Mean nearest-neighbour distance and work function for a set of sheets that contain selenium

The mean nearest-neighbour distance and work function listed here for 11 sheets that contain selenium are calculated values. We obtained them with r2SCAN+D3(BJ) in VASP.

```
crystal                               form  mean nearest-neighbour distance (Å)  work function (eV)
TaSe2                         single layer                               2.5945                 4.7
Ta2PdSe6                          2 layers                               2.5269                 5.2
VSe2                              3 layers                               2.4680                 5.2
MoSe2                         single layer                               2.5351                 5.3
GeSn2Te4Se2                   single layer                               2.7585                 5.4
TiSe2        parallel, Se over a deeper Se                               2.5476                 5.4
TiSeS                             2 layers                               2.4583                 5.6
TaMoSe4                       single layer                               2.5533                 5.6
NbSe2                             4 layers                               2.5972                 5.7
CuSe                              3 layers                               2.4099                 5.8
HfSnSe4                           2 layers                               2.6768                 6.2
```

Knowing the mean nearest-neighbour distance of a crystal in this table tells you little about its work function. Compare TaSe2 and NbSe2. Their mean nearest-neighbour distances, 2.5945 Å and 2.5972 Å, are close, while their work functions are not: 4.7 eV for TaSe2, 5.7 eV for NbSe2.